Below are the density and volume per atom for 10 crystals that contain nitrogen, calculated with PBE as implemented in the unnamed code. The mean atomic mass in the table is not a calculated result but follows directly from the formula.

| crystal | density (g/cm³) | mean atomic mass (u) | volume per atom (Å³) |
|---|---|---|---|
| B6N (P6mm) | 2.1 | 11.27 | 9.00 |
| Co2IrN3 (P6_3/mmc) | 10.7 | 58.68 | 9.07 |
| SiN (wurtzite) | 3.5 | 21.05 | 9.93 |
| TiW2N3 (P-3m1) | 12.6 | 76.26 | 10.02 |
| Al3Si2N3 (P3m1) | 2.9 | 22.39 | 12.61 |
| Hf3N4 (Pm-3m) | 11.1 | 84.50 | 12.64 |
| Zn2N (P4/mmm) | 6.2 | 48.26 | 12.82 |
| LaAl2N3 (I4/mmm) | 5.0 | 39.15 | 12.96 |
| Hf4N (Pm-3m) | 13.1 | 145.59 | 18.41 |
| Ta3N (P-6m2) | 11.8 | 139.21 | 19.54 |

Of all the entries, Ta3N shows the largest volume per atom (19.54 Å³) and B6N the smallest (9.00 Å³). There is a general tendency for the volume per atom to be larger where the mean atomic mass is higher, with some exceptions.

One pair that goes against the trend is Co2IrN3 and Al3Si2N3. The mean atomic mass is 58.68 u for Co2IrN3 and 22.39 u for Al3Si2N3, while the volume per atom is 9.07 Å³ and 12.61 Å³, so the volume per atom of Co2IrN3 is smaller despite its higher mean atomic mass. Likewise, the mean atomic mass of TiW2N3 is higher than that of LaAl2N3 (76.26 u compared with 39.15 u), although its volume per atom (10.02 Å³) is smaller than the 12.96 Å³ found for LaAl2N3.